### Calculated elastic constant C12, formation energy, maximum zone-centre phonon frequency without LO shift and elastic constant C11 of crystals of space group P3m1

This memo reports the elastic constant C12, formation energy, maximum zone-centre phonon frequency without LO shift and elastic constant C11 of 16 crystals of space group P3m1. All values were calculated with MACE-MPA-0 using MACE.

```
crystal,C12 (GPa),formation energy (eV/atom),"max. phonon at Γ, no LO shift (cm⁻¹)",C11 (GPa)
Hf2SnPb3O9,93.92,-2.341,739.9,239.97
Sc2AlGaN4,110.35,-1.279,701.5,245.59
TaNb4CrN6,215.61,-0.935,567.2,553.62
NbCrN2,162.75,-0.631,535.4,271.70
HfTiN2,164.03,-1.787,534.3,455.35
MgZn4CuO6,113.98,-1.592,522.6,184.73
HfVN2,165.45,-1.410,510.9,394.82
TiCrMoN3,168.92,-0.822,472.4,371.33
GeSnPb7C7,61.55,1.219,449.5,123.65
Mg8TeSe3S4,41.21,-1.270,376.3,73.40
MgZn5Se6,43.02,-0.809,301.8,90.22
NiPdGe,153.50,-0.312,255.7,208.02
Cd6TeSe4S,32.76,-0.601,246.7,57.55
Fe2Co3Ni,107.03,0.058,238.7,275.39
CoIrRu2,205.96,0.039,237.8,603.47
Sr3SnSe,39.36,-0.869,159.8,11.65
```

In general, crystals with a higher elastic constant C11 also have a higher elastic constant C12, although the relation is not strict. One exception is Fe2Co3Ni, compared with NiPdGe. Although the elastic constant C11 of Fe2Co3Ni is higher (275.39 GPa against 208.02 GPa), its elastic constant C12 (107.03 GPa) is lower than that of NiPdGe (153.50 GPa). A further exception concerns Hf2SnPb3O9 and MgZn4CuO6: Hf2SnPb3O9 has the higher elastic constant C11 (239.97 GPa against 184.73 GPa), yet its elastic constant C12 (93.92 GPa) is lower than that of MgZn4CuO6 (113.98 GPa). The highest elastic constant C11 in the table belongs to CoIrRu2 (603.47 GPa). The lowest belongs to Sr3SnSe (11.65 GPa). The 4 crystals that contain selenium have a mean elastic constant C11 of 58.20 GPa, compared with 327.30 GPa for the remaining crystals.